Calculated formation energy and mean nearest-neighbour distance for crystals of three elements

This table holds formation energy and mean nearest-neighbour distance of 10 crystals of three elements. Each value is a PBE result from Quantum ESPRESSO.

```
crystal   structure  formation energy (eV/atom)  mean nearest-neighbour distance (Å)
ZrHf2O6        Immm                       -3.43                               2.2052
ScFeO3          R32                       -2.31                               2.0287
Ba2SO5         C2/m                       -2.29                               1.8589
KScBr4         Cmmm                       -1.80                               2.7474
GaIn3O6         R-3                       -1.59                               2.0779
NbMoN2     P6_3/mmc                       -0.74                               2.1795
BaBeS4       P2_1/c                       -0.73                               2.3271
SrAu2As2     P4/nmm                       -0.51                               2.7961
RbCd4As3     P4/mmm                       -0.24                               2.9034
W5Si7Ge3       Fmm2                       -0.19                               2.6187
```

Mostly, the formation energy is higher in crystals whose mean nearest-neighbour distance is larger. Against the trend, ZrHf2O6 has a larger mean nearest-neighbour distance than Ba2SO5, 2.2052 Å against 1.8589 Å, and a formation energy that is lower, -3.43 eV/atom against -2.29 eV/atom. The mean nearest-neighbour distance of ZrHf2O6 (2.2052 Å) hardly differs from that of NbMoN2 (2.1795 Å). Their formation energy, at -3.43 eV/atom and -0.74 eV/atom, differs a good deal. Of all entries, RbCd4As3 shows the largest mean nearest-neighbour distance (2.9034 Å) and Ba2SO5 the smallest (1.8589 Å).